Crystals that contain germanium compared by minimum direct gaps

Here we turn to 13 crystals that contain germanium. Their minimum direct gaps, as calculated with LDA in GPAW, are listed in the table that follows. The crystal structures used here had been relaxed beforehand with r2SCAN. The mean atomic mass listed in the table follows from the formula of each crystal and does not depend on the calculations.

| crystal | structure | mean atomic mass (u) | minimum direct gap (eV) |
|---|---|---|---|
| Hf2SiGeO8 | I-4m2 | 48.81 | 4.80 |
| ZrHf2GeO8 | I-42m | 54.07 | 4.28 |
| HfGeO4 | Cmmm | 52.52 | 1.49 |
| ZrSi2GeO8 | P-1 | 29.00 | 2.47 |
| ZrTi2GeO8 | I-42m | 32.30 | 2.68 |
| Zr2TiGeO8 | Cm | 35.91 | 3.52 |
| Hf2SiGeO8 | I-4 | 48.81 | 4.59 |
| SiGe | P-3m1 | 50.36 | 0.57 |
| GeC3O8 | C2 | 19.72 | 4.28 |
| HfGeO4 | P2_1/c | 52.52 | 2.55 |
| SrGe2O5 | P-1 | 39.11 | 2.37 |
| HfSi2GeO8 | Pm | 36.27 | 1.85 |
| Hf3SiGe2N8 | Pm | 58.63 | 2.09 |

For these crystals, knowing the mean atomic mass tells us little about the minimum direct gap, since the two are not clearly related here. In the table, Hf2SiGeO8 (I-4m2) has the largest minimum direct gap and SiGe the smallest, with values of 4.80 eV and 0.57 eV respectively.